**Results for crystals of space group P-62m: c-axis product of resistivity and mean free path, density and basal-plane Drude plasma energy**

This table collects the c-axis product of resistivity and mean free path, density and basal-plane Drude plasma energy of 8 crystals of space group P-62m. The values come from PBEsol calculations carried out in VASP. Unlike the other columns, the mean atomic mass requires no calculation, only the formula.

| crystal | c-axis product of resistivity and mean free path (×10⁻¹⁶ Ω m²) | density (g/cm³) | basal-plane Drude plasma energy (eV) | mean atomic mass (u) |
|---|---|---|---|---|
| PtRu2 | 4.633 | 15.86 | 5.33 | 132.41 |
| CoRu2 | 5.613 | 11.77 | 4.21 | 87.02 |
| AlRu5 | 8.414 | 10.96 | 4.37 | 88.72 |
| InAg5 | 8.861 | 10.46 | 7.08 | 109.03 |
| InCu5 | 7.235 | 9.29 | 7.56 | 72.09 |
| Mg5Cd | 9.123 | 3.00 | 6.14 | 38.99 |
| Mg5Zn | 9.603 | 2.52 | 6.43 | 31.15 |
| NaLi5 | 10.920 | 0.70 | 5.82 | 9.62 |

The c-axis product of resistivity and mean free path and the density broadly move in opposite directions across the table. The trend does not hold for AlRu5 against InCu5. Although AlRu5 has a larger c-axis product of resistivity and mean free path, 8.414 ×10⁻¹⁶ Ω m² compared with 7.235 ×10⁻¹⁶ Ω m², its density of 10.96 g/cm³ is higher than the 9.29 g/cm³ of InCu5.

At the two ends of the range in density stand PtRu2, with 15.86 g/cm³, and NaLi5, with 0.70 g/cm³. The 3 crystals that contain ruthenium have a mean density of 12.86 g/cm³, against 5.19 g/cm³ for the others.